Results for films that contain antimony: electron affinity, ionisation energy and band gap

So far I have finished 9 films that contain antimony. The table shows their electron affinity, ionisation energy and band gap, all calculated with HSE06 in VASP. The crystal structures used here had already been relaxed with PBEsol before I ran these calculations.

| crystal | crystal structure | film | electron affinity (eV) | ionisation energy (eV) | band gap (eV) |
|---|---|---|---|---|---|
| Na6BiSb(11-20) | P-6m2 | 5.4 Å | 2.3 | 3.1 | 0.801 |
| Ca4Sb2Se(11-20) | P-6m2 | 7.4 Å | 2.7 | 3.9 | 1.198 |
| KHgSb(11-20) | P6_3/mmc | 9.6 Å | 2.9 | 4.3 | 1.415 |
| InSb(110) | zinc blende | 13.9 Å | 3.7 | 4.9 | 1.206 |
| GaInSb2(11-20) | R3m | 8.9 Å | 3.7 | 4.9 | 1.240 |
| In3SbP2(100) | I-4m2 | 10.8 Å | 3.8 | 5.1 | 1.232 |
| Sb4Te5Se(010) | C2/m | 4.2 Å | 3.5 | 5.3 | 1.815 |
| Al2SbAs(11-20) | R3m | 8.4 Å | 4.0 | 5.5 | 1.463 |
| AlGaSbP(11-20) | P3m1 | 4.1 Å | 3.6 | 5.9 | 2.264 |

As far as I can see, the ionisation energy tends to follow the band gap: where the band gap is larger, the ionisation energy is usually higher too. I note an exception in KHgSb(11-20) compared with In3SbP2(100): its band gap is larger (1.415 eV versus 1.232 eV), while its ionisation energy is lower (4.3 eV versus 5.1 eV). AlGaSbP(11-20) comes out with the highest ionisation energy in the table, 5.9 eV, while the lowest ionisation energy, 3.1 eV, belongs to Na6BiSb(11-20).